Table of defect formation energy and maximum gap near the Fermi level for point defects in crystals that contain aluminium

This table contains calculated defect formation energy and maximum gap near the Fermi level for 12 point defects in crystals that contain aluminium. Method: PBE. Program: Quantum ESPRESSO.

| crystal | crystal structure | defect | defect formation energy (eV) | max. gap near the Fermi level (eV) |
|---|---|---|---|---|
| LuAlO3 | Cm | Lu vacancy (7-fold site), cell of 29 atoms | 11.7 | 4.2 |
| Al2GaBN4 | Fmm2 | Ga-on-Al antisite (site 1 of 2), cell of 32 atoms | 1.8 | 2.9 |
| MgZnAl4O8 | Cm | O vacancy (site 4 of 8), cell of 27 atoms | 4.0 | 2.6 |
| GaAlN2 | P3m1 | Ga-on-Al antisite (site 2 of 3), cell of 48 atoms | 1.8 | 2.5 |
| Al3Ga2InN6 | Cm | In-on-Al antisite (site 3 of 3), cell of 36 atoms | 3.3 | 1.8 |
| AlGaIn2O6 | R3 | In vacancy (site 1 of 2), cell of 39 atoms | 7.9 | 1.8 |
| AlSb | zinc blende | Li interstitial, cell of 33 atoms | 0.4 | 1.2 |
| Al2GaAs2P | P3m1 | Ga vacancy, cell of 23 atoms | 3.3 | 1.1 |
| Al5GaIn2N8 | P3m1 | N vacancy (site 7 of 8), cell of 47 atoms | 5.2 | 1.1 |
| AlIn5P6 | P-4m2 | Al-on-In antisite (site 3 of 3), cell of 24 atoms | −0.7 | 0.8 |
| AlAs | zinc blende | Al interstitial, cell of 33 atoms | 4.6 | 0.8 |
| AlGaInN3 | Pmm2 | In vacancy (site 2 of 2), cell of 23 atoms | 5.3 | 0.3 |

Across the table, the maximum gap near the Fermi level ranges from 0.3 eV for the In vacancy in AlGaInN3 to 4.2 eV for the Lu vacancy in LuAlO3. In this set, the maximum gap near the Fermi level shows no clear dependence on the defect formation energy. Mean maximum gap near the Fermi level: 2.9 eV for the 3 crystals that contain oxygen, 1.4 eV for the rest. The defects are neutral. Their energies refer to atoms exchanged with the pure elements.